### Crystals of space group P4/mmm: density, volume per atom and minimum direct gap

For 10 crystals of space group P4/mmm, we calculate the density, volume per atom and minimum direct gap with PBE+rVV10L, running the calculations in VASP, and collect the results in the table below. The mean atomic mass is simple arithmetic on the formula, not an output of the calculations.

```
crystal     density (g/cm³)  volume per atom (Å³)  mean atomic mass (u)  minimum direct gap (eV)
LiGaO2                5.249                 8.594                    27                     0.90
Sr2TiSnO6             5.604                12.973                    44                     2.26
Ba3ZrHf2O9            7.505                14.812                    67                     3.51
KHf2BiO6              8.383                13.886                    70                     2.75
HfTiPb2O6             9.230                13.254                    74                     1.63
KScHf2O6              6.684                13.342                    54                     2.12
ZrTiPb2O6             8.026                13.438                    65                     1.63
Ca3BN3                2.807                14.626                    25                     0.48
Ba3Hf2SnO9            7.807                14.629                    69                     2.71
Ba2TaGaO6             7.583                13.605                    62                     1.70
```

No crystal here has a density above that of HfTiPb2O6, 9.230 g/cm³, and none falls below that of Ca3BN3, 2.807 g/cm³. Crystals with a higher density mostly have a higher mean atomic mass as well. Compare ZrTiPb2O6 with Ba3ZrHf2O9. The density is higher for ZrTiPb2O6, 8.026 g/cm³ against 7.505 g/cm³, and still the mean atomic mass of ZrTiPb2O6 is lower: 65 u against 67 u. Ba3ZrHf2O9 has the heavier atoms, yet it is the less dense of the two. The reason is that its atoms take up more room, with a volume per atom of 14.812 Å³ against 13.438 Å³ for ZrTiPb2O6, and density is mean atomic mass divided by volume per atom. The mean density reaches 7.922 g/cm³ in the 5 crystals that contain hafnium and 5.854 g/cm³ in the remaining crystals. Some of these crystals exist only on paper, and calculations of this kind do not reveal which of them can be made.